Calculated distance to the site's neighbours, maximum gap near the Fermi level and change in volume per atom of 7 point defects in crystals that contain zinc. Method r2SCAN, program VASP.

```
crystal     crystal structure                      defect  mean distance to neighbours (Å)  max. gap near the Fermi level (eV)  change in volume (%)
LiZnSb           half-Heusler   S-doped, cell of 24 atoms                            2.636                               0.262                -1.020
ZnCu2SiTe4              I-42m  Sn-doped, cell of 32 atoms                            2.599                               0.287                 0.026
Zn3Te2Se                 P3m1                    16.7% Ga                            2.775                               0.643                 3.129
Zn2GaCuS4               I-42m                    12.5% Br                            2.618                               1.080                 5.401
MgZn2O3                  Pmm2                    12.5% Ag                            2.208                               1.295                 2.526
MgZn3O4                  P3m1  Al-doped, cell of 32 atoms                            1.804                               1.554                -0.078
Zn6SeS5                  P3m1  Br-doped, cell of 48 atoms                            2.660                               2.040                 1.808
```

Maximum gap near the Fermi level ranges from 0.262 eV for S-doped LiZnSb to 2.040 eV for Br-doped Zn6SeS5. In this table, change in volume per atom does not follow maximum gap near the Fermi level in any clear way.